# Distance to the site's neighbours, change in volume per atom, density of states near the Fermi level and substitution energy for point defects in crystals that contain germanium

The table holds calculated distance to the site's neighbours, change in volume per atom, density of states near the Fermi level and substitution energy. It covers 12 point defects in crystals that contain germanium. The method is PBE, and the program is the unnamed code.

| crystal | crystal structure | defect | mean distance to neighbours (Å) | change in volume (%) | DOS within 0.4 eV of the Fermi level (states/eV per atom) | substitution energy (eV) |
|---|---|---|---|---|---|---|
| TiNbSiGe | Cm | Ta-doped, cell of 32 atoms | 2.907 | 1.1 | 0.53 | 0.7 |
| WGe2 | Immm | Hf-doped, +0.8% biaxial strain in the (100) plane, cell of 27 atoms | 2.791 | 0.8 | 0.31 | -1.2 |
| Zr4Co7Ge6 | Im-3m | Ta-doped, cell of 34 atoms | 2.768 | -0.8 | 0.58 | 1.4 |
| Ti9WGe6 | Amm2 | Si-doped, cell of 32 atoms | 2.719 | -0.4 | 0.80 | -0.3 |
| SiGe | Iba2 | Sn-doped, cell of 32 atoms | 2.629 | 1.5 | 0.16 | 0.3 |
| NiPdSiGe | Pmn2_1 | Ga-doped, cell of 32 atoms | 2.614 | 0.5 | 0.31 | -0.1 |
| LaIrGe3 | I4mm | In-doped, cell of 25 atoms | 2.604 | 1.6 | 0.34 | 0.8 |
| NiPtSiGe | Pm | Co-doped, cell of 32 atoms | 2.576 | -1.5 | 0.34 | 0.5 |
| Si2GeSn | R3m | Ga-doped, cell of 28 atoms | 2.440 | -2.0 | 0.12 | -0.4 |
| Si3GeSn2C4 | P3m1 | P-doped, cell of 40 atoms | 2.435 | 2.8 | 0.11 | -0.7 |
| Si3GeC2 | I-4m2 | B-doped, cell of 30 atoms | 1.989 | 1.3 | 0.18 | -0.6 |
| Si3Ge2SnC2 | P3m1 | N-doped, cell of 32 atoms | 1.682 | 2.4 | 0.11 | -1.5 |

The substitution energy ranges from -1.5 eV for N-doped Si3Ge2SnC2 to 1.4 eV for Ta-doped Zr4Co7Ge6. Where the substitution energy is higher, the density of states near the Fermi level is usually higher too. In-doped LaIrGe3 and Si-doped Ti9WGe6 run against this tendency. The substitution energy of In-doped LaIrGe3 is higher, at 0.8 eV against -0.3 eV. Yet its density of states near the Fermi level is lower, at 0.34 states/eV per atom against 0.80 states/eV per atom. For the 3 crystals that contain carbon, the substitution energy averages -0.9 eV. For all others it averages 0.2 eV. Only neutral defects are included. The reservoir for exchanged atoms is the pure elements.